## Crystals that contain tellurium: density of states near the Fermi level and Fermi velocity

Here we compare density of states near the Fermi level and Fermi velocity for 19 crystals that contain tellurium. The values come from calculations with LDA, run in SIESTA.

\begin{tabular}{lrr}
\hline
crystal & DOS within 0.2 eV of the Fermi level (states/eV per atom) & mean Fermi velocity (×10⁵ m/s) \\
\hline
Ga2TeS (R-3m) & 0.40 & 8.8 \\
GaAgTeSe (Cm) & 0.40 & 6.9 \\
HgCdTe2 (P4/mmm) & 0.46 & 6.6 \\
Cd2TeSe (R-3m) & 0.31 & 4.9 \\
InTe (rock salt) & 0.44 & 10.4 \\
SnTeS (R3m) & 0.62 & 6.6 \\
Fe2TeSe (P4mm) & 0.89 & 2.6 \\
IrTe2 (CdI2 type) & 0.58 & 5.9 \\
HgZnTe2 (R-3m) & 0.53 & 6.5 \\
HfTeSe (P3m1) & 0.22 & 4.4 \\
Hg2TeS (P4/mmm) & 0.42 & 6.9 \\
CuPbTeS (R3m) & 0.56 & 6.5 \\
TiTe2 (CdI2 type) & 0.45 & 4.5 \\
ZnNiTe2 (R3m) & 0.74 & 4.7 \\
FeCoTe2 (P-4m2) & 0.83 & 2.6 \\
MoTe2 (CdI2 type) & 0.37 & 3.5 \\
TiTeSe (P3m1) & 0.40 & 3.7 \\
RhTe2 (CdI2 type) & 0.55 & 6.4 \\
ZnCdTe2 (R-3m) & 0.44 & 5.8 \\
\hline
\end{tabular}

Compare the two ends. Fe2TeSe shows the highest density of states near the Fermi level, 0.89 states/eV per atom. HfTeSe shows the lowest density of states near the Fermi level, 0.22 states/eV per atom. Compare Fermi velocity with density of states near the Fermi level. No clear pattern emerges in this table.